Table of shear modulus and lattice parameter a for crystals of space group P-6m2 that contain phosphorus

We ran SevenNet-l3i5 calculations in SevenNet for 10 crystals of space group P-6m2 that contain phosphorus, and the table gives their shear modulus and lattice parameter a. The mean atomic mass needs no calculation, since the formula already fixes it.

| crystal | shear modulus (GPa) | mean atomic mass (u) | a (Å) |
|---|---|---|---|
| Sr2NiCuP2 | 34.67 | 59.90 | 4.0295 |
| Zn3AsP | 22.12 | 60.41 | 4.0422 |
| Zn2PCl | 13.24 | 49.30 | 4.2506 |
| Ti2PBr | 77.66 | 51.65 | 3.3763 |
| Fe2SbP | 32.70 | 66.11 | 3.6266 |
| Ca3TiP2C | 16.38 | 34.58 | 3.7369 |
| HfTiSbP | 45.78 | 94.77 | 3.7401 |
| TaWMoP3 | 96.91 | 92.28 | 3.2809 |
| Fe2BiP | 29.66 | 87.91 | 3.3480 |
| Ta2AsP | 92.41 | 116.95 | 3.3712 |

The lattice parameter a ranges from 3.2809 Å for TaWMoP3 up to 4.2506 Å for Zn2PCl. Crystals with a larger lattice parameter a mostly have a lower shear modulus. HfTiSbP and Fe2BiP go against this. The lattice parameter a is 3.7401 Å for HfTiSbP and 3.3480 Å for Fe2BiP, while the shear modulus is 45.78 GPa for HfTiSbP and 29.66 GPa for Fe2BiP, so HfTiSbP has the higher shear modulus despite its larger lattice parameter a. Another case that does not fit is Sr2NiCuP2 compared with Ca3TiP2C. With 4.0295 Å, Sr2NiCuP2 has a larger lattice parameter a than Ca3TiP2C with 3.7369 Å, and still the shear modulus of Sr2NiCuP2 (34.67 GPa) is higher than that of Ca3TiP2C (16.38 GPa). A close match in lattice parameter a does not mean a close shear modulus: Ti2PBr (3.3763 Å, 77.66 GPa) and Fe2BiP (3.3480 Å, 29.66 GPa) show this.